Table: distance to the site's neighbours, substitution energy and change in volume per atom of antimony-doped crystals

The table lists 8 antimony-doped crystals together with their distance to the site's neighbours, substitution energy and change in volume per atom. All values were calculated with PET-MAD-S 1.6 in UPET.

| crystal | crystal structure | defect | mean distance to neighbours (Å) | substitution energy (eV) | change in volume (%) |
|---|---|---|---|---|---|
| SiSn2Pb | P2_1/m | Sb-doped, cell of 32 atoms | 2.8393 | −0.2 | −0.209 |
| SiGe2Sn | R3m | Sb-doped, cell of 32 atoms | 2.6792 | 0.3 | 2.318 |
| Si3Ge | R-3 | Sb-doped, cell of 32 atoms | 2.6291 | 0.4 | 1.698 |
| Si5Ge | C2/m | Sb-doped, cell of 24 atoms | 2.5698 | 0.7 | 1.901 |
| ZnCu2SiTe4 | I-42m | Sb-doped, cell of 32 atoms | 2.5474 | 0.8 | −0.176 |
| PtN2 | Pa-3 | Sb-doped, cell of 48 atoms | 2.1388 | 0.9 | 0.815 |
| BeGeAs2 | R3m | Sb-doped, cell of 28 atoms | 2.6090 | 1.1 | 2.066 |
| Si3Ge3N8 | Pm | Sb-doped, cell of 28 atoms | 1.9430 | 3.3 | 2.829 |

Sb-doped Si3Ge3N8 has the highest substitution energy in the table, 3.3 eV. At the other end, Sb-doped SiSn2Pb has the lowest substitution energy, −0.2 eV. The substitution energy and the distance to the site's neighbours tend to move in opposite directions. A crystal with a higher substitution energy usually has a smaller distance to the site's neighbours. Not every pair fits. Compare Sb-doped BeGeAs2 (substitution energy 1.1 eV, distance to the site's neighbours 2.6090 Å) with Sb-doped ZnCu2SiTe4 (substitution energy 0.8 eV, distance to the site's neighbours 2.5474 Å). The substitution energy is higher for Sb-doped BeGeAs2, and yet the distance to the site's neighbours is larger.